**Calculated defect formation energy and maximum gap near the Fermi level, point defects in crystals that contain silver**

Below are 12 point defects in crystals that contain silver with their defect formation energy and maximum gap near the Fermi level. All values are calculated: PBE, run in Quantum ESPRESSO.

```
crystal	crystal structure	defect	defect formation energy (eV)	max. gap near the Fermi level (eV)
Na5Ag3O4	I4/mmm	Na-on-Ag antisite (site 1 of 2), cell of 24 atoms	-1.3	0.479
Na2Ag2BrCl3	Pmm2	Cl-on-Br antisite, +2.4% biaxial strain in the (001) plane, cell of 32 atoms	-0.3	2.157
Cs2AgSbCl6	Fm-3m	Cs interstitial, cell of 31 atoms	0.1	1.320
LiTa2AgO6	R3	Ag vacancy, cell of 39 atoms	0.3	2.642
Ag3SbS3	R3c	S vacancy, cell of 27 atoms	1.5	0.909
AgBr	rock salt	Br interstitial, cell of 33 atoms	1.8	0.822
Ag3IBr2	P-3m1	I vacancy, cell of 23 atoms	2.2	0.590
GaInAg2S4	I-4	Ag-on-Ga antisite, cell of 32 atoms	2.8	0.501
NaLiAg2O2	C2/c	Li vacancy, cell of 23 atoms	3.6	1.256
Al5AgS8	F-43m	Ag-on-S antisite (next to 1 Ag and 3 Al), cell of 28 atoms	3.9	0.906
LaAgO2	R-3m	O vacancy, cell of 27 atoms	4.0	1.590
Li2Al3AgO6	C2/m	O vacancy (site 3 of 3), cell of 35 atoms	6.5	1.451
```

The maximum gap near the Fermi level does not track the defect formation energy here, as far as I can see. The maximum gap near the Fermi level ranges from 0.479 eV for the Na-on-Ag antisite in Na5Ag3O4 to 2.642 eV for the Ag vacancy in LiTa2AgO6. Crystals that contain lithium (3 of them) show a mean maximum gap near the Fermi level of 1.783 eV. The others show 1.030 eV.